Maximum shift of a host atom and defect formation energy computed for a set of nitrogen interstitials

Each of the 12 nitrogen interstitials in the table was calculated with PBEsol in the unnamed plane-wave code, and the table gives the resulting maximum shift of a host atom and defect formation energy.

```
crystal	crystal structure	defect	max. shift of a host atom (Å)	defect formation energy (eV)
Zr5HfN6	C2/m	N interstitial, cell of 25 atoms	0.30	2.997
ZrHfCN	P4/mmm	N interstitial, cell of 33 atoms	0.22	2.890
Ta2As3P	Cm	N interstitial, cell of 37 atoms	0.39	1.609
Al7Ni	C2/m	N interstitial, cell of 33 atoms	0.16	-0.945
ScNi2	cubic Laves	N interstitial, cell of 25 atoms	0.50	-0.084
Pt	fcc	N interstitial, cell of 28 atoms	0.18	2.374
Rh	fcc	N interstitial, cell of 28 atoms	0.10	1.633
Ta4N5	I4/m	N interstitial, cell of 37 atoms	0.71	4.418
Sc3AlIn2N6	P31m	N interstitial, cell of 37 atoms	0.23	3.056
MnSe	Immm	N interstitial, +2% biaxial strain in the (11-20) plane, cell of 37 atoms	0.86	1.228
ScAlN2	P4/mmm	N interstitial, cell of 33 atoms	0.66	1.545
ThLuAl6	P-6m2	N interstitial, cell of 25 atoms	0.11	-0.990
```

Knowing the maximum shift of a host atom of a crystal in this set says little about its defect formation energy. The 5 crystals that contain nitrogen have a mean defect formation energy of 2.981 eV, compared with 0.689 eV for the others. All defects considered here are neutral. Their energies refer to atoms exchanged with the pure elements.